# Crystals of space group P6_3/mmc, volume per atom and minimum optical phonon frequency

Calculated volume per atom and minimum optical phonon frequency for 8 crystals of space group P6_3/mmc (PBEsol, CP2K).

```
crystal	volume per atom (Å³)	min. optical phonon at Γ (cm⁻¹)
AlInTe3	31.8	-85.43
TaSn	26.7	-49.41
RbNiCl3	24.0	42.16
AlInS3	20.6	-36.38
Si	20.2	99.73
InCuO2	13.9	33.09
Ta2PC	13.2	91.64
TaC	12.8	176.87
```

On the whole, crystals with a larger volume per atom have a lower minimum optical phonon frequency, though not without exception. The trend fails for RbNiCl3 and AlInS3. Although the volume per atom of RbNiCl3 is larger (24.0 Å³, against 20.6 Å³), its minimum optical phonon frequency is higher, at 42.16 cm⁻¹ against -36.38 cm⁻¹. Matching volume per atom does not mean matching minimum optical phonon frequency here. AlInS3 (20.6 Å³) has a minimum optical phonon frequency of -36.38 cm⁻¹, Si (20.2 Å³) one of 99.73 cm⁻¹. Of all entries, AlInTe3 shows the largest volume per atom (31.8 Å³) and TaC the smallest (12.8 Å³). The table gives imaginary frequencies as negative numbers. A structure with such a mode is not stable in this form.